We calculated the band gaps for 17 crystals of space group P-3m1 with GLLB-SC in GPAW, and the results are listed below. Before these calculations, the crystal structures had been relaxed with a different method, PBEsol. The mean atomic mass is worked out from the formula, not from the calculations.

\begin{tabular}{lrr}
\hline
crystal & band gap (eV) & mean atomic mass (u) \\
\hline
ScGaN2 & 1.9 & 35.67 \\
Mg2ZnS3 & 3.2 & 35.03 \\
SiGe & 0.5 & 50.36 \\
SnPb2Te2Se & 0.6 & 144.55 \\
ScAl3O6 & 7.2 & 22.19 \\
Pb3Se2S & 0.8 & 135.27 \\
AlGa2InO6 & 4.3 & 37.72 \\
BaMg2Bi2 & 1.5 & 120.78 \\
SrPb2F6 & 7.7 & 68.45 \\
CaMg2Bi2 & 1.4 & 101.33 \\
Ga2InN3 & 1.7 & 49.38 \\
MoTe2O9 & 1.9 & 41.26 \\
CaMg2As2 & 2.5 & 47.71 \\
SrZn2As2 & 0.6 & 73.64 \\
CaCd2P2 & 1.9 & 65.37 \\
YAl2N3 & 2.0 & 30.82 \\
CaMg2Sb2 & 1.7 & 66.44 \\
\hline
\end{tabular}

There is a tendency here: a higher mean atomic mass usually goes along with a smaller band gap. The trend is not followed by SrPb2F6 and ScGaN2. The mean atomic mass of SrPb2F6 is higher (68.45 u, against 35.67 u for ScGaN2), while the band gap of SrPb2F6, at 7.7 eV, is larger than the 1.9 eV of ScGaN2. Look at the series CaMg2As2 2.5 eV, CaMg2Sb2 1.7 eV, CaMg2Bi2 1.4 eV. Only one element is swapped, each time for the next one down its group, and the band gap goes down every time.